### Calculated mean nearest-neighbour distance and band gap of crystals that contain bismuth

For 13 crystals that contain bismuth, the mean nearest-neighbour distance and band gap were calculated with vdW-DF-cx, using SIESTA, and the results are collected in the following table. No calculation is needed for the mean atomic mass, which is determined by the formula of each crystal.

```json
[
  {"crystal": "LaAl2BiO6 (I-42m)", "mean atomic mass (u)": 50, "mean nearest-neighbour distance (Å)": 2.03, "band gap (eV)": 2.443},
  {"crystal": "ScAlBi2O6 (P4/mmm)", "mean atomic mass (u)": 59, "mean nearest-neighbour distance (Å)": 2.07, "band gap (eV)": 0.940},
  {"crystal": "Li2BiSbO6 (R3)", "mean atomic mass (u)": 44, "mean nearest-neighbour distance (Å)": 2.07, "band gap (eV)": 1.230},
  {"crystal": "LaBiS2O (P4/nmm)", "mean atomic mass (u)": 86, "mean nearest-neighbour distance (Å)": 2.54, "band gap (eV)": 0.694},
  {"crystal": "Bi2Se2O (P4/nmm)", "mean atomic mass (u)": 118, "mean nearest-neighbour distance (Å)": 2.62, "band gap (eV)": 0.865},
  {"crystal": "BiAsS2 (P3m1)", "mean atomic mass (u)": 87, "mean nearest-neighbour distance (Å)": 2.71, "band gap (eV)": 0.000},
  {"crystal": "AgBiS2 (R-3m)", "mean atomic mass (u)": 95, "mean nearest-neighbour distance (Å)": 2.77, "band gap (eV)": 0.371},
  {"crystal": "InAg9AuBi (Pm)", "mean atomic mass (u)": 124, "mean nearest-neighbour distance (Å)": 2.90, "band gap (eV)": 0.000},
  {"crystal": "NaBiSe2 (R-3m)", "mean atomic mass (u)": 97, "mean nearest-neighbour distance (Å)": 2.99, "band gap (eV)": 1.189},
  {"crystal": "In2BiSb (P4mm)", "mean atomic mass (u)": 140, "mean nearest-neighbour distance (Å)": 3.08, "band gap (eV)": 0.000},
  {"crystal": "YBi (rock salt)", "mean atomic mass (u)": 149, "mean nearest-neighbour distance (Å)": 3.13, "band gap (eV)": 0.000},
  {"crystal": "GaAuBi2 (P4/mmm)", "mean atomic mass (u)": 171, "mean nearest-neighbour distance (Å)": 3.16, "band gap (eV)": 0.000},
  {"crystal": "BiI2 (I4/mmm)", "mean atomic mass (u)": 154, "mean nearest-neighbour distance (Å)": 3.38, "band gap (eV)": 0.000}
]
```

- On the whole, a higher mean atomic mass is accompanied by a smaller band gap, though some exceptions occur.
- Exceptions do occur. For Bi2Se2O, a mean atomic mass of 118 u is found together with a band gap of 0.865 eV, and for BiAsS2, a mean atomic mass of 87 u together with a band gap of 0.000 eV. Thus Bi2Se2O has the higher mean atomic mass, but its band gap is larger.
- A second departure from the trend is seen for NaBiSe2 and LaBiS2O. Here the higher mean atomic mass is held by NaBiSe2, at 97 u as opposed to 86 u, whereas its band gap of 1.189 eV is larger than the value of 0.694 eV calculated for LaBiS2O.